I used VASP 6.6.1 with PBEsol to calculate the volume per atom, formation energy and density for 14 crystals that contain bismuth. The table gives the values I obtained.

```json
[
  {"crystal": "KHf2BiO6 (Amm2)", "volume per atom (Å³)": 13.92, "formation energy (eV/atom)": -2.79, "density (g/cm³)": 8.363},
  {"crystal": "LaAl4Bi3O12 (Im-3m)", "volume per atom (Å³)": 10.62, "formation energy (eV/atom)": -2.48, "density (g/cm³)": 8.334},
  {"crystal": "ScTiBi2O6 (R3)", "volume per atom (Å³)": 12.68, "formation energy (eV/atom)": -2.29, "density (g/cm³)": 7.947},
  {"crystal": "ScTiRuBiO6 (R3)", "volume per atom (Å³)": 12.00, "formation energy (eV/atom)": -2.16, "density (g/cm³)": 6.905},
  {"crystal": "MnAlBi2O6 (Amm2)", "volume per atom (Å³)": 11.71, "formation energy (eV/atom)": -1.82, "density (g/cm³)": 8.449},
  {"crystal": "LaFe2BiO6 (R-3)", "volume per atom (Å³)": 14.78, "formation energy (eV/atom)": -1.69, "density (g/cm³)": 6.242},
  {"crystal": "K3BiCl6 (Fm-3m)", "volume per atom (Å³)": 34.85, "formation energy (eV/atom)": -1.55, "density (g/cm³)": 2.568},
  {"crystal": "BiAsO4 (P2_1/c)", "volume per atom (Å³)": 13.43, "formation energy (eV/atom)": -1.39, "density (g/cm³)": 7.170},
  {"crystal": "KCaBi (P4/nmm)", "volume per atom (Å³)": 39.73, "formation energy (eV/atom)": -0.71, "density (g/cm³)": 4.014},
  {"crystal": "HfRhBi (half-Heusler)", "volume per atom (Å³)": 21.19, "formation energy (eV/atom)": -0.66, "density (g/cm³)": 12.810},
  {"crystal": "EuBi3 (P4/mmm)", "volume per atom (Å³)": 29.71, "formation energy (eV/atom)": -0.54, "density (g/cm³)": 10.883},
  {"crystal": "InAu3BiSb (Cmme)", "volume per atom (Å³)": 23.25, "formation energy (eV/atom)": -0.06, "density (g/cm³)": 12.335},
  {"crystal": "Ni3Bi4 (C2/m)", "volume per atom (Å³)": 20.41, "formation energy (eV/atom)": -0.02, "density (g/cm³)": 11.765},
  {"crystal": "AlGa5Bi6 (P3m1)", "volume per atom (Å³)": 31.74, "formation energy (eV/atom)": 0.08, "density (g/cm³)": 7.104}
]
```

There is a rough trend in the table. The crystals with a higher formation energy usually also have a larger volume per atom. An example that breaks the pattern is Ni3Bi4 compared with K3BiCl6. Its formation energy (-0.02 eV/atom) is higher than that of K3BiCl6 (-1.55 eV/atom), and still its volume per atom (20.41 Å³) is smaller than the 34.85 Å³ of K3BiCl6. I split the table into the 7 crystals that contain oxygen and the rest. The first group has a mean volume per atom of 12.73 Å³, the second one of 28.70 Å³. The volume per atom ranges from 10.62 Å³ for LaAl4Bi3O12 to 39.73 Å³ for KCaBi.